Here are 10 crystals that contain phosphorus with their band gaps, calculated with PBEsol using Elk 10.4.9. These calculations start from structures that had already been relaxed with HSE06. Keep in mind that the mean atomic mass comes from the formula, not from the calculations.

```
crystal	structure	mean atomic mass (u)	band gap (eV)
MgGeP2	I-42d	40	1.3
Ag3P	ReO3 type	89	1.3
MgSiP2	I-42d	29	1.2
B2AsP	P-4m2	32	0.9
Mg2SiPbP4	I-4	51	0.9
ZnSnP2	I-42d	62	0.7
Cu3P	ReO3 type	55	0.6
InP	wurtzite	73	0.6
InP	zinc blende	73	0.5
Na3P	ReO3 type	25	0.3
```

Taking the 3 crystals that contain magnesium, the mean band gap is 1.1 eV, against 0.7 eV for the rest. The band gap and the mean atomic mass don't seem to be related in any clear way here.